## Crystals that contain scandium: band gap and formation energy

Using VASP with PBE, we calculated the band gap and formation energy for 12 crystals that contain scandium. The table shows what came out. The mean atomic mass simply follows from each formula and does not come from the calculations.

| crystal | structure | band gap (eV) | mean atomic mass (u) | formation energy (eV/atom) |
|---|---|---|---|---|
| ScTlGe | half-Heusler | 0.000 | 107.3 | 0.21 |
| NaSc3HgAs4 | P-43m | 0.593 | 73.1 | -0.52 |
| Sc2In2CdHgC4 | P-4m2 | 0.211 | 68.1 | 0.81 |
| Sc4AlRu3 | Im-3m | 0.000 | 63.8 | -0.50 |
| ScTiBi2O6 | I4/m | 0.000 | 60.7 | -2.16 |
| MgScZr6Si8 | C2 | 0.000 | 52.6 | -0.79 |
| ScGa2InN4 | P-42m | 1.661 | 44.4 | -0.55 |
| ScInO3 | Cm | 2.245 | 41.6 | -2.48 |
| Sc2Ga2InN5 | Cm | 1.671 | 41.4 | -0.65 |
| SrSc2SnO6 | R32 | 1.343 | 39.2 | -2.69 |
| LaSc6AlN8 | Pmm2 | 0.000 | 34.2 | -1.60 |
| Sc6AlN7 | Immm | 0.159 | 28.2 | -1.77 |

The highest formation energy belongs to Sc2In2CdHgC4 (0.81 eV/atom). The lowest formation energy belongs to SrSc2SnO6 (-2.69 eV/atom). Crystals with a higher mean atomic mass mostly have a higher formation energy as well. ScTiBi2O6 and Sc2Ga2InN5 go against this. Although ScTiBi2O6 has the higher mean atomic mass of the two, 60.7 u against 41.4 u, its formation energy is lower, -2.16 eV/atom against -0.65 eV/atom. ScInO3 and Sc2Ga2InN5 have nearly the same mean atomic mass (41.6 u and 41.4 u) but clearly different formation energies: -2.48 eV/atom and -0.65 eV/atom. Among the crystals that contain oxygen, 3 in all, the mean formation energy is -2.44 eV/atom, while the remaining crystals average -0.60 eV/atom. It is well known that PBE usually underestimates band gaps compared with measurement. It is worth keeping in mind that such calculations cannot tell us whether each of these crystals can be made, and a few exist only on paper.